### Band gaps for a set of crystals of space group I4mm that contain oxygen

For 10 crystals of space group I4mm that contain oxygen, the band gaps were calculated with r2SCAN, using VASP. The values are collected below. Mean atomic masses are given for comparison. They follow from the formula and are not an output of the calculations.

| crystal | band gap (eV) | mean atomic mass (u) |
|---|---|---|
| WMoO5 | 0.0 | 51 |
| HfWO5 | 1.9 | 63 |
| HfSnPb2O6 | 2.9 | 81 |
| Ca3HfGeO7 | 3.6 | 40 |
| Ba3HfGeO7 | 3.0 | 65 |
| K2Na2IClO | 1.8 | 43 |
| Sr3HfGeO7 | 3.3 | 52 |
| SrVInO4 | 0.0 | 45 |
| CdCu2SnO4 | 0.0 | 53 |
| SrMnInO4 | 0.0 | 46 |

For Ca3HfGeO7 3.6 eV, Sr3HfGeO7 3.3 eV, Ba3HfGeO7 3.0 eV, where one element moves down its group, the band gap goes down at each step. Knowing the mean atomic mass of a crystal in this set says little about its band gap.